For 10 point defects in crystals that contain iridium, we calculated the density of states near the Fermi level, maximum shift of a host atom and outward shift of the neighbours using PBEsol as implemented in VASP, and the results are collected here.

| crystal | crystal structure | defect | DOS within 0.4 eV of the Fermi level (states/eV per atom) | max. shift of a host atom (Å) | mean outward shift of neighbours (Å) |
|---|---|---|---|---|---|
| Al4CoIr | P4/mmm | Ir vacancy, cell of 23 atoms | 0.4 | 0.073 | -0.04 |
| Co2Ir | CdI2 type | Co-on-Ir antisite, cell of 27 atoms | 1.3 | 0.036 | -0.03 |
| LiAgIr2O6 | R3 | Ag-on-Li antisite, cell of 40 atoms | 0.7 | 0.153 | 0.15 |
| Ti3IrSi4 | Pm | Ti vacancy (site 2 of 3), cell of 31 atoms | 0.5 | 0.186 | -0.12 |
| Ir5Ru3 | Amm2 | Ru-on-Ir antisite (site 3 of 3), cell of 32 atoms | 1.0 | 0.013 | -0.01 |
| V3Ir | Pm-3n | V-on-Ir antisite, cell of 32 atoms | 0.8 | 0.020 | -0.02 |
| Cu7Ir | P4/mmm | Cu vacancy (site 2 of 4), cell of 31 atoms | 0.6 | 0.070 | -0.03 |
| IrWO4 | Cmmm | Ir-on-W antisite, cell of 24 atoms | 0.3 | 0.089 | 0.04 |
| Zr2Ir | I4/mcm | Ir vacancy, cell of 23 atoms | 1.2 | 0.059 | -0.02 |
| IrMo | WC type | Ir-on-Mo antisite, cell of 36 atoms | 0.8 | 0.024 | -0.01 |

As a general tendency, the density of states near the Fermi level is lower in crystals whose maximum shift of a host atom is larger. Compare the Ir vacancy in Zr2Ir and the V-on-Ir antisite in V3Ir: the maximum shift of a host atom is larger for the Ir vacancy in Zr2Ir (0.059 Å against 0.020 Å), while the density of states near the Fermi level of the Ir vacancy in Zr2Ir is higher (1.2 states/eV per atom against 0.8 states/eV per atom). Among these crystals, the Ti vacancy in Ti3IrSi4 has the largest maximum shift of a host atom (0.186 Å) and the Ru-on-Ir antisite in Ir5Ru3 the smallest (0.013 Å).